### Crystals of space group P31m that contain tin: volume per atom and band gap

For 9 crystals of space group P31m that contain tin, the volume per atom and band gap were calculated with PBEsol, using GPAW, and are collected in the table that follows.

```
crystal,volume per atom (Å³),band gap (eV)
Si5SnC6,11.2,2.3
Si5GeSn3C9,12.3,0.7
SiGe5Sn3C9,13.1,1.1
SiSn5C6,14.8,1.5
Ge18SnC5,18.3,0.0
Si8GeSn3,23.5,0.0
Si2GeSn,24.0,0.2
Si5Ge4Sn3,24.4,0.0
SiGe2Sn,24.9,0.0
```

In most cases, the crystals whose volume per atom is larger are those whose band gap is smaller. The tendency does not hold in every case. Compare SiSn5C6 and Si5GeSn3C9: the former has the larger volume per atom (14.8 Å³ against 12.3 Å³), but its band gap is larger (1.5 eV against 0.7 eV). Averaged over the 5 crystals that contain carbon, the volume per atom is 13.9 Å³. For the remaining crystals the mean is 24.2 Å³. The volume per atom ranges from 11.2 Å³ for Si5SnC6 to 24.9 Å³ for SiGe2Sn.